# On the elastic constant C33, Young's modulus and Debye temperature of crystals of three elements

For 11 crystals of three elements, the elastic constant C33, Young's modulus and Debye temperature were calculated with EAM using LAMMPS 22 Jul 2025, and the results are given in the following table.

```
crystal,structure,C33 (GPa),Young's modulus (GPa),elastic Debye temperature (K)
AlNiCu3,R3m,178.12,78.3,287.2
FeCoPd,I4mm,159.31,123.7,310.1
Co2NiAg,P4mm,163.13,124.9,320.8
Ti2CoCu,P4/nmm,134.18,95.4,325.5
Ti2NiCu,P4/nmm,131.41,99.4,333.2
Fe2Co3Pd3,P4mm,195.27,146.1,333.9
Fe2CoNi,P4mm,168.19,124.6,349.2
Fe2CoNi2,I4mm,159.18,144.0,375.1
Fe2CoNi2,R3m,294.89,145.9,377.1
CoNi6Pt,P4/mmm,242.38,198.9,384.9
FeCoNi2,P-3m1,318.23,170.0,406.4
```

The table showed a tendency for the Debye temperature to be higher in crystals where the Young's modulus was higher. This tendency did not hold for FeCoPd and Ti2CoCu. Although FeCoPd had the higher Young's modulus (123.7 GPa against 95.4 GPa), its Debye temperature of 310.1 K was lower than the 325.5 K of Ti2CoCu. The 3 crystals that contain copper had a mean Young's modulus of 91.0 GPa, compared with 147.3 GPa for the others. The highest Young's modulus in the table was that of CoNi6Pt (198.9 GPa), and the lowest was that of AlNiCu3 (78.3 GPa).